### Crystals of space group C2/m and their calculated bulk modulus, volume per atom, maximum zone-centre phonon frequency without LO shift and density

Each of the 14 crystals of space group C2/m in the table was calculated with SevenNet-l3i5 using SevenNet 0.13.0, and the columns give their bulk modulus, volume per atom, maximum zone-centre phonon frequency without LO shift and density.

```
crystal     bulk modulus (GPa)  volume per atom (Å³)  max. phonon at Γ, no LO shift (cm⁻¹)  density (g/cm³)
K8NbGaO8                  22.9                  20.6                                709.84            2.706
CdPb5Se2S4                45.4                  27.0                                219.25            7.340
GePb5Se2S4                51.8                  26.9                                214.34            7.179
Sr2PtSeO6                 58.2                  15.4                                624.23            5.894
Cd5SeS4                   67.9                  21.5                                248.74            5.949
Sr4NbSbO8                 80.5                  16.2                                604.77            5.078
MgZn2SnO4                 94.0                  12.1                                452.87            5.793
TaReSi2Pb2               128.7                  18.2                                310.89           12.712
Cr2Al2C3                 142.9                  10.2                                706.78            4.495
Y6AlN7                   156.3                  14.1                                559.09            5.538
Mg3Zn2O5                 156.4                   9.9                                521.11            4.776
AgPt2Ir                  170.6                  15.9                                199.71           18.041
Fe9CoPt2                 173.2                  12.7                                270.67           10.369
WMo3Si8                  206.3                  13.6                                468.50            7.071
```

Crystals with a higher bulk modulus tend to have a smaller volume per atom, although the trend is not without exceptions. An exception is found in AgPt2Ir and MgZn2SnO4, where the crystal with the higher bulk modulus, AgPt2Ir (170.6 GPa against 94.0 GPa), has the larger volume per atom, 15.9 Å³ against 12.1 Å³. The highest bulk modulus in the table belongs to WMo3Si8 (206.3 GPa), the lowest to K8NbGaO8 (22.9 GPa).